For 8 crystals of four elements, minimum direct gaps were calculated with FLEUR MaX-R8.1 at the LDA level, and the results are collected below. Before these calculations, all structures were relaxed with HSE06. As for the mean atomic mass, it is given by the formula rather than computed.

```
crystal             minimum direct gap (eV)  mean atomic mass (u)
Mg2GaAgTe4 (I-42m)                     1.06                    92
SrCa2PN (P4/mmm)                       0.29                    43
Al4CN2O (I-42m)                        2.44                    20
Al3CuP2Te2 (P-4m2)                     0.60                    58
Zn2GeSnO6 (R3)                         2.03                    42
Ba2TaAsO6 (Fm-3m)                      2.29                    63
Ba2TaBiO6 (R-3)                        2.52                    76
TiCu2HgS4 (I-42m)                      0.39                    63
```

Here, mean atomic mass seems unrelated to minimum direct gap. At 2.52 eV, the minimum direct gap of Ba2TaBiO6 is the largest in the set, while SrCa2PN comes lowest with 0.29 eV. The 4 crystals that contain oxygen have a mean minimum direct gap of 2.32 eV, and the others one of 0.58 eV.